### Sodium-doped crystals that contain fluorine: calculated change in volume per atom and distance to the site's neighbours

For 7 sodium-doped crystals that contain fluorine, the change in volume per atom and distance to the site's neighbours were calculated in UPET at the PET-OMat-S level and are listed below.

| crystal | crystal structure | defect | change in volume (%) | mean distance to neighbours (Å) |
|---|---|---|---|---|
| Rb2MgF4 | I4/mmm | Na-doped, cell of 35 atoms | 4.0 | 2.31 |
| Mg3CdF8 | Cmcm | Na-doped, cell of 24 atoms | 3.5 | 2.25 |
| SrMgF4 | Cmc2_1 | Na-doped, cell of 24 atoms | 2.9 | 2.25 |
| CaCdF4 | P4/mmm | Na-doped, cell of 24 atoms | 0.3 | 2.47 |
| CaMgF4 | P4/mmm | Na-doped, cell of 24 atoms | -0.5 | 2.39 |
| Rb2KAlF6 | Fm-3m | Na-doped, cell of 40 atoms | -2.8 | 2.48 |
| BaCaF4 | R-3m | Na-doped, cell of 24 atoms | -3.0 | 2.64 |

Of all entries, Na-doped Rb2MgF4 has the largest change in volume per atom at 4.0 %, while Na-doped BaCaF4 has the smallest at -3.0 %. By and large, change in volume per atom decreases as distance to the site's neighbours increases across these crystals. Against the tendency, Na-doped Rb2MgF4 shows a larger distance to the site's neighbours than Na-doped SrMgF4 (2.31 Å vs. 2.25 Å), while its change in volume per atom is larger (4.0 % vs. 2.9 %). Na-doped CaCdF4 and Na-doped Rb2KAlF6 have nearly the same distance to the site's neighbours (2.47 Å and 2.48 Å) but clearly different changes in volume per atom (0.3 % and -2.8 %). Splitting the table, the 4 crystals that contain magnesium average 2.5 % in change in volume per atom, while the remaining ones average -1.8 %.